Computed maximum gap near the Fermi level, defect formation energy and maximum shift of a host atom of point defects in crystals that contain sulfur

The following table covers 7 point defects in crystals that contain sulfur and gives their maximum gap near the Fermi level, defect formation energy and maximum shift of a host atom as calculated with PBE+D3(BJ) in SIESTA.

```
crystal,crystal structure,defect,max. gap near the Fermi level (eV),defect formation energy (eV),max. shift of a host atom (Å)
Ga4Te3S,P3m1,"Te-on-S antisite, −2% biaxial strain in the (0001) plane, cell of 32 atoms",0.4,0.7,0.1
Sn2Se3S,P3m1,"S-on-Se antisite (site 1 of 3), cell of 24 atoms",0.4,-0.4,0.0
Mg3HgSeS3,Pm,"Se vacancy, cell of 31 atoms",2.0,1.7,0.9
SbSI,Pnma,"Sb-on-I antisite, cell of 24 atoms",0.4,2.9,0.2
Ga2TeS2,I4_1md,"Ga interstitial, cell of 31 atoms",0.7,1.8,0.7
Zn6SeS5,P3m1,"Se interstitial, cell of 37 atoms",1.1,2.7,1.1
Zn3SeS2,C222_1,"Se-on-S antisite (site 2 of 2), cell of 24 atoms",1.9,0.5,0.1
```

In general, where the defect formation energy is higher, the maximum shift of a host atom is larger too. The Sb-on-I antisite in SbSI and the Se vacancy in Mg3HgSeS3 go the other way. The Sb-on-I antisite in SbSI has the higher defect formation energy, 2.9 eV against 1.7 eV, and still its maximum shift of a host atom is smaller, 0.2 Å against 0.9 Å. At 1.1 Å, the maximum shift of a host atom of the Se interstitial in Zn6SeS5 is the largest in the set. The S-on-Se antisite in Sn2Se3S has the smallest, 0.0 Å. Each defect is neutral, and its energy counts atoms as exchanged with the pure elements.